Here we look at 7 crystals that contain cobalt. Their volumes per atom, given in the table, come from calculations with r2SCAN carried out in the unnamed plane-wave code. The mean atomic mass is simply obtained from the formula of each crystal, not from the calculations.

```
crystal      structure  volume per atom (Å³)  mean atomic mass (u)
Co2C              Pnnm                 8.876                    43
CoNiP2           P-3m1                12.032                    45
Ti3CoNi4Si4         Pm                12.441                    46
Al3Co2Ag        P4/mmm                12.915                    51
LiZrNbCo          Pmm2                15.727                    63
V2MnCoSb2          R3m                16.071                    77
Al6CoIr5          Cmmm                13.158                    98
```

The volume per atom is largest for V2MnCoSb2, at 16.071 Å³, and smallest for Co2C, at 8.876 Å³. As a rule, though not without exceptions, a higher mean atomic mass goes together with a larger volume per atom in this table. A case that runs against it is Al6CoIr5, whose mean atomic mass of 98 u exceeds the 63 u of LiZrNbCo, while its volume per atom of 13.158 Å³ is smaller than the value for LiZrNbCo, 15.727 Å³.